Using VASP, the formation energy and density of states near the Fermi level of the 8 crystals of space group P3m1 collected in this table were computed with PBEsol. The column of mean atomic masses is derived from the formulas rather than computed.

| crystal | formation energy (eV/atom) | DOS within 0.2 eV of the Fermi level (states/eV per atom) | mean atomic mass (u) |
|---|---|---|---|
| CoNiMo2 | 0.227 | 0.984 | 77.38 |
| CoCuPt | 0.044 | 0.927 | 105.85 |
| NiPtSi3 | -0.337 | 0.445 | 67.61 |
| HfTaWN3 | -1.013 | 0.388 | 97.55 |
| HfTaNbC3 | -0.808 | 0.279 | 81.40 |
| Si3Ge2C | 0.318 | 0.143 | 40.25 |
| TiSiGeC | -0.010 | 0.139 | 40.15 |
| Zn3CS | 0.233 | 0.075 | 48.04 |

Of all entries, Zn3CS has the lowest density of states near the Fermi level at 0.075 states/eV per atom, whereas CoNiMo2 reaches 0.984 states/eV per atom, the highest density of states near the Fermi level listed. There is a general tendency for the mean atomic mass to be higher where the density of states near the Fermi level is higher. An exception is CoNiMo2: its density of states near the Fermi level (0.984 states/eV per atom) is higher than that of HfTaWN3 (0.388 states/eV per atom), yet its mean atomic mass, 77.38 u, is lower than that of HfTaWN3 (97.55 u). It should be kept in mind that such calculations do not tell whether every one of these crystals can be made. Several exist only on paper.